Crystals of space group Fmmm and their calculated entropy at 298 K, shear modulus and heat capacity at 300 K

We list 6 crystals of space group Fmmm in the table below. Each row shows the entropy at 298 K, shear modulus and heat capacity at 300 K of one crystal. These values were computed with PBEsol in VASP.

| crystal | entropy at 298 K (J/(K·mol of atoms)) | shear modulus (GPa) | isobaric heat capacity at 300 K (J/(K·mol of atoms)) |
|---|---|---|---|
| CaCu2Si2 | 28.00 | 59 | 23.19 |
| LaCu2Si2 | 29.89 | 75 | 23.37 |
| CaPd2P2 | 32.20 | 53 | 23.89 |
| TaMo2 | 30.45 | 108 | 23.90 |
| TaW2 | 33.43 | 118 | 24.22 |
| SrPd2As2 | 41.39 | 38 | 25.20 |

Where the heat capacity at 300 K is higher, the entropy at 298 K is usually higher too. Compare TaMo2 with CaPd2P2. The heat capacity at 300 K is higher for TaMo2 (23.90 J/(K·mol of atoms) against 23.89 J/(K·mol of atoms)). The entropy at 298 K is lower for TaMo2 (30.45 J/(K·mol of atoms) against 32.20 J/(K·mol of atoms)). This runs against the tendency. The heat capacity at 300 K ranges from 23.19 J/(K·mol of atoms) for CaCu2Si2 to 25.20 J/(K·mol of atoms) for SrPd2As2.